The table below collects the Young's modulus and elastic constant C12 for 9 crystals that contain tin, computed with MACE-MPA-0 in MACE. Mean atomic mass is different: there is no calculation behind it, just the chemical formula.

| crystal | structure | mean atomic mass (u) | Young's modulus (GPa) | C12 (GPa) |
|---|---|---|---|---|
| Sc2Sn2O7 | Fd-3m | 40 | 255.38 | 112 |
| Sr2RuSnO6 | Fm-3m | 49 | 180.66 | 89 |
| Ti2FeSnC | P4/mmm | 56 | 178.75 | 71 |
| BaZrHfSnO6 | R3m | 62 | 154.43 | 95 |
| Si5SnPbC5 | P3m1 | 44 | 100.35 | 85 |
| Li4InAu2Sn | R3m | 82 | 61.81 | 37 |
| SrCdSnH2 | P3m1 | 64 | 54.27 | 44 |
| Ge3Sn5C4 | P3m1 | 72 | 33.69 | 62 |
| Sr2SnBiP2 | P4mm | 94 | 27.92 | 37 |

The 3 crystals that contain oxygen have a mean elastic constant C12 of 99 GPa, and the rest a mean of 56 GPa. Broadly, crystals with a higher mean atomic mass have a lower elastic constant C12, though not every pair follows this. Not every pair fits. With 62 u, BaZrHfSnO6 has a higher mean atomic mass than Si5SnPbC5 (44 u), and still its elastic constant C12 of 95 GPa is higher than that of Si5SnPbC5, 85 GPa.